**Computed Young's modulus, bulk modulus and mean nearest-neighbour distance for crystals that contain tin**

This table collects SevenNet-l3i5 results for the Young's modulus, bulk modulus and mean nearest-neighbour distance of 7 crystals that contain tin. I performed the calculations with SevenNet 0.13.0. I list the mean atomic mass for reference. It follows from the chemical formula rather than from the calculations.

```
crystal              mean atomic mass (u)  Young's modulus (GPa)  bulk modulus (GPa)  mean nearest-neighbour distance (Å)
Mg2SnPF3 (P4/mmm)                    36.5                  81.85                  64                                2.420
Sc2SnO5 (Pnma)                       36.1                  82.85                  83                                1.981
AlNi2Cu3AgSn (Pmm2)                  70.2                  95.72                 127                                2.626
In2SnO5 (Pnma)                       53.5                 106.24                  94                                2.045
HfSnO4 (C2/m)                        60.2                 122.95                 164                                2.064
Si3SnC2 (P321)                       37.8                 134.88                 115                                1.908
SiGeSnN4 (Pm)                        39.4                 147.49                 119                                1.846
```

In terms of Young's modulus, SiGeSnN4 (147.49 GPa) and Mg2SnPF3 (81.85 GPa) mark the two ends of the set. In general, the Young's modulus is lower where the mean nearest-neighbour distance is larger, although the trend is not strict. An exception is found for HfSnO4 and Sc2SnO5: the mean nearest-neighbour distance of HfSnO4 is larger (2.064 Å against 1.981 Å), yet its Young's modulus is higher (122.95 GPa against 82.85 GPa).

Calculations of this type leave open whether each crystal can be made. Several of them are known only on paper.